### Calculated density of states near the Fermi level, Drude plasma energy, maximum zone-centre phonon frequency without LO shift and mean nearest-neighbour distance of crystals with the antifluorite structure

For each of 13 crystals with the antifluorite structure, the table gives the density of states near the Fermi level, Drude plasma energy, maximum zone-centre phonon frequency without LO shift and mean nearest-neighbour distance, computed with PBEsol using the VASP code.

| crystal | DOS within 0.2 eV of the Fermi level (states/eV per atom) | Drude plasma energy (eV) | max. phonon at Γ, no LO shift (cm⁻¹) | mean nearest-neighbour distance (Å) |
|---|---|---|---|---|
| Ti2Ni | 1.792 | 4.4 | 259 | 2.4963 |
| Ti2Co | 0.966 | 4.5 | 274 | 2.4738 |
| Fe2Ni | 1.146 | 5.4 | 274 | 2.3372 |
| Co2P | 0.516 | 5.8 | 421 | 2.2066 |
| Li2Sn | 0.641 | 5.8 | 284 | 2.8022 |
| Mg2Sb | 0.664 | 6.4 | 187 | 2.9673 |
| Rh2P | 0.306 | 6.8 | 337 | 2.3742 |
| Ir2Sb | 0.327 | 6.8 | 229 | 2.5999 |
| Mg2Cd | 0.488 | 7.2 | 197 | 2.8842 |
| In2Au | 0.347 | 7.4 | 120 | 2.8295 |
| Ga2Au | 0.304 | 7.6 | 150 | 2.6348 |
| Al2Au | 0.301 | 7.7 | 265 | 2.5987 |
| Ir2P | 0.303 | 7.8 | 336 | 2.3990 |

- Ir2P has the highest Drude plasma energy in the table, 7.8 eV, and Ti2Ni the lowest Drude plasma energy, 4.4 eV.
- A higher density of states near the Fermi level tends to go with a lower Drude plasma energy in this table.
- The comparison of In2Au with Rh2P goes against the trend. With 0.347 states/eV per atom to 0.306 states/eV per atom, In2Au has the higher density of states near the Fermi level, but with 7.4 eV to 6.8 eV, its Drude plasma energy is the higher of the two.